# Comparing defect formation energy and gap between filled and empty levels across point defects in crystals that contain aluminium

All of the numbers in the following table come from calculations with PBEsol, run in Quantum ESPRESSO. They give the defect formation energy and gap between filled and empty levels of 7 point defects in crystals that contain aluminium.

| crystal | crystal structure | defect | defect formation energy (eV) | gap between filled and empty levels (eV) |
|---|---|---|---|---|
| AlGaIn6N8 | P3m1 | He interstitial, cell of 33 atoms | 1.122 | 0.456 |
| Al3InP4 | I-42m | In-on-Al antisite (site 2 of 2), cell of 32 atoms | 0.915 | 1.496 |
| AlGa2PN2 | Cm | P interstitial, cell of 25 atoms | 3.301 | 0.000 |
| Al2B3PN4 | Cm | N vacancy (next to 2 B), cell of 29 atoms | 4.548 | 0.000 |
| Li3AlGa2O6 | C2/m | Al-on-Ga antisite, cell of 36 atoms | −2.929 | 4.581 |
| Al2GaN3 | Cm | N vacancy (site 2 of 6), cell of 35 atoms | 6.020 | 0.000 |
| AlBN2 | P3m1 | B-on-Al antisite, cell of 36 atoms | −0.043 | 4.093 |

The gap between filled and empty levels and the defect formation energy generally move in opposite directions here: where the gap between filled and empty levels is larger, the defect formation energy is usually lower. It can also help to split the table into groups. The 3 crystals that contain phosphorus have a mean gap between filled and empty levels of 0.499 eV, while the rest have a mean of 2.283 eV. In this example the defects carry no charge, and their energies are for atoms exchanged with the pure elements.